### Table of work function and density of states near the Fermi level for films that contain tantalum

The table lists work function and density of states near the Fermi level for 8 films that contain tantalum. I calculated every value with BLYP, running SIESTA 5.4.2. These calculations start from structures that had already been relaxed with PBEsol.

| crystal | crystal structure | film | work function (eV) | DOS within 0.2 eV of the Fermi level (states/eV per atom) |
|---|---|---|---|---|
| Ta3Mo2(010) | Fmmm | 4.6 Å | 3.849 | 1.31 |
| TaVWSi6(110) | I4mm | 6.8 Å | 3.609 | 0.82 |
| TiTaSi4(010) | Amm2 | 5.3 Å | 3.991 | 0.63 |
| TaNbN(11-20) | P3m1 | 7.8 Å | 2.904 | 0.62 |
| TaNbC2(11-20) | P-6m2 | 7.4 Å | 3.575 | 0.53 |
| ZrTaC2(010) | C2/m | 6.4 Å | 3.043 | 0.53 |
| TiTaCN(11-20) | R3m | 7.7 Å | 3.003 | 0.44 |
| Ta2WMoN4(010) | Cm | 4.6 Å | 2.973 | 0.36 |

Looking at density of states near the Fermi level, Ta3Mo2(010) comes out highest at 1.31 states/eV per atom and Ta2WMoN4(010) lowest at 0.36 states/eV per atom. Where the density of states near the Fermi level is higher, the work function tends to be larger too. TaNbN(11-20) doesn't follow this. Its density of states near the Fermi level is higher than that of TiTaCN(11-20) (0.62 states/eV per atom against 0.44 states/eV per atom), yet its work function, 2.904 eV, is smaller than the 3.003 eV of TiTaCN(11-20). The 3 crystals that contain nitrogen have a mean density of states near the Fermi level of 0.47 states/eV per atom, and the others one of 0.76 states/eV per atom. With 0.63 states/eV per atom for TiTaSi4(010) and 0.62 states/eV per atom for TaNbN(11-20), the density of states near the Fermi level is close, but the work function comes out at 3.991 eV and 2.904 eV respectively.